### Comparing net spin moments per atom in crystals that contain titanium

The table below collects the net spin moments per atom for 13 crystals that contain titanium, computed with r2SCAN in VASP. Before any of these calculations, the crystal structures had been relaxed with PBE+U, which is another method. As for the mean atomic mass, that's read straight off the formula rather than computed.

```
crystal              net moment per atom (μB)  mean atomic mass (u)
LiTi2Mn6O13 (R-3)                        1.14                  29.1
SrTi4Fe3O12 (Im-3)                       0.60                  31.9
TiVNi2O6 (R3)                            0.50                  31.2
Ti2Mn2Sb2O11 (C2/m)                      0.35                  36.8
TiCrO3F2 (Cmcm)                          0.29                  26.6
TiMnCoO4 (Cmcm)                          0.28                  32.2
Y2TiNiO6 (P2_1/c)                        0.20                  38.0
Li3TiFe4O8 (P-1)                         0.03                  26.3
KTi3FeO8 (Cm)                            0.00                  28.2
TiFeO3 (R-3)                             0.00                  30.3
TiCoAgO4 (Pnma)                          0.00                  39.8
TiNi4GeO8 (F-43m)                        0.00                  34.5
Li2TiNi2O5 (C2)                          0.00                  25.9
```

There is no obvious connection in this table between the mean atomic mass of a crystal and its net spin moment per atom. If we take just the 3 crystals that contain manganese, their net spin moment per atom averages 0.59 μB, against 0.16 μB for the other crystals.